Below are the elastic constant C12, Poisson's ratio and density for 6 crystals of three elements, calculated with r2SCAN as implemented in VASP 6.6.1.

```
crystal           C12 (GPa)  Poisson's ratio  density (g/cm³)
NiAu2Sn (P4/mmm)     130.44             0.43           14.132
Bi2SeO2 (I4/mmm)      76.04             0.36            9.412
Mg2TeS (R3m)          33.19             0.34            3.115
HfVF6 (Fm-3m)         12.91             0.32            4.287
Hf2SiN4 (spinel)     151.54             0.24            9.133
Sc3AlN4 (P4/mmm)      66.67             0.19            4.191
```

There is a general tendency for the density to be higher where the elastic constant C12 is higher, with some exceptions. One pair that goes against the trend is Mg2TeS and HfVF6. The elastic constant C12 is 33.19 GPa for Mg2TeS and 12.91 GPa for HfVF6, while the density is 3.115 g/cm³ and 4.287 g/cm³, so the density of Mg2TeS is lower despite its higher elastic constant C12. NiAu2Sn has the highest density in the table at 14.132 g/cm³, while Mg2TeS has the lowest at 3.115 g/cm³.